Transverse speed of sound, shear modulus and maximum zone-centre phonon frequency without LO shift of crystals of space group P-4m2

Here we look at 9 crystals of space group P-4m2. For each one, the transverse speed of sound, shear modulus and maximum zone-centre phonon frequency without LO shift were computed with SevenNet-0, using SevenNet, and the results are collected in the table.

\begin{tabular}{lrrr}
\hline
crystal & transverse speed of sound (km/s) & shear modulus (GPa) & max. phonon at Γ, no LO shift (cm⁻¹) \\
\hline
Al2WMo5 & 3.090 & 92.07 & 305 \\
Ni2CuAg3Sn2 & 1.239 & 14.59 & 173 \\
TaSiC2 & 2.532 & 50.49 & 682 \\
Al2Ga4As3P3 & 2.798 & 31.81 & 374 \\
Cu2PF & 1.742 & 16.73 & 367 \\
Fe3Co2Ni7 & 2.404 & 50.33 & 273 \\
Th2BiPTe2 & 1.524 & 21.41 & 187 \\
La2FeMoSi2 & 1.978 & 24.40 & 366 \\
Zr2HfTiSe8 & 1.698 & 17.87 & 191 \\
\hline
\end{tabular}

- For shear modulus, the table runs from 14.59 GPa for Ni2CuAg3Sn2 up to 92.07 GPa for Al2WMo5.
- A crystal with a higher shear modulus will, more often than not, also have a higher transverse speed of sound.
- The trend breaks for Th2BiPTe2 and Cu2PF: Th2BiPTe2 has a higher shear modulus (21.41 GPa, against 16.73 GPa for Cu2PF), but the transverse speed of sound of Th2BiPTe2 is lower, at 1.524 km/s against 1.742 km/s.